**Outward shift of the neighbours, defect formation energy and density of states near the Fermi level of point defects in crystals that contain aluminium, calculated**

We calculated outward shift of the neighbours, defect formation energy and density of states near the Fermi level for 12 point defects in crystals that contain aluminium. The runs used PBE in the unnamed code. Results are in the table.

```
crystal    crystal structure                                                                              defect  mean outward shift of neighbours (Å)  defect formation energy (eV)  DOS within 0.4 eV of the Fermi level (states/eV per atom)
AlFe3                  Fm-3m                                         Fe vacancy (next to 8 Fe), cell of 31 atoms                                -0.131                         1.630                                                       0.88
Al13Os4                 C2/m                                          Al vacancy (site 4 of 7), cell of 33 atoms                                -0.125                         0.786                                                       0.33
TiAlIr2               P4/mmm                                                        Ir vacancy, cell of 31 atoms                                -0.051                         1.972                                                       0.43
Al2Ir                 P4/mmm                                                 Ir-on-Al antisite, cell of 24 atoms                                -0.046                        -0.073                                                       0.33
AlIr                    P3m1  Ir vacancy (site 1 of 4), −3% biaxial strain in the (0001) plane, cell of 31 atoms                                -0.045                         1.151                                                       0.53
Al2Mo                 P4/mmm              Mo vacancy, +0.75% biaxial strain in the (001) plane, cell of 47 atoms                                -0.044                         1.821                                                       0.51
Li3Al2Pd3               Pmm2                                          Al vacancy (site 1 of 2), cell of 31 atoms                                -0.040                         1.307                                                       0.38
AlCu3                  Fm-3m                                  Al-on-Cu antisite (next to 8 Cu), cell of 32 atoms                                -0.003                        -0.497                                                       0.28
Al2CoCu               P4/mmm                                                 Al-on-Cu antisite, cell of 32 atoms                                 0.017                         0.919                                                       0.37
AlCu                    R-3m                                                 Al-on-Cu antisite, cell of 32 atoms                                 0.025                         0.501                                                       0.32
Al5GaAs6                C2/m                                   Ga-on-Al antisite (site 3 of 3), cell of 36 atoms                                 0.031                         0.586                                                       0.29
Al3AsN2                 Imm2                                                  As-on-N antisite, cell of 30 atoms                                 0.381                         3.012                                                       0.13
```

The Fe vacancy in AlFe3 has the highest density of states near the Fermi level in the table, at 0.88 states/eV per atom. The As-on-N antisite in Al3AsN2 has the lowest, at 0.13 states/eV per atom. The trend is negative. Crystals whose outward shift of the neighbours is larger usually show a lower density of states near the Fermi level. An exception: the Mo vacancy in Al2Mo has a larger outward shift of the neighbours than the Al vacancy in Al13Os4 (-0.044 Å, -0.125 Å), but a higher density of states near the Fermi level (0.51 states/eV per atom, 0.33 states/eV per atom). The Al vacancy in Li3Al2Pd3 and the Ir-on-Al antisite in Al2Ir are another exception. The Al vacancy in Li3Al2Pd3 has the larger outward shift of the neighbours (-0.040 Å against -0.046 Å), but its density of states near the Fermi level is higher (0.38 states/eV per atom against 0.33 states/eV per atom). The defect energies assume neutral defects. Atoms added or removed come from or go to the pure elements.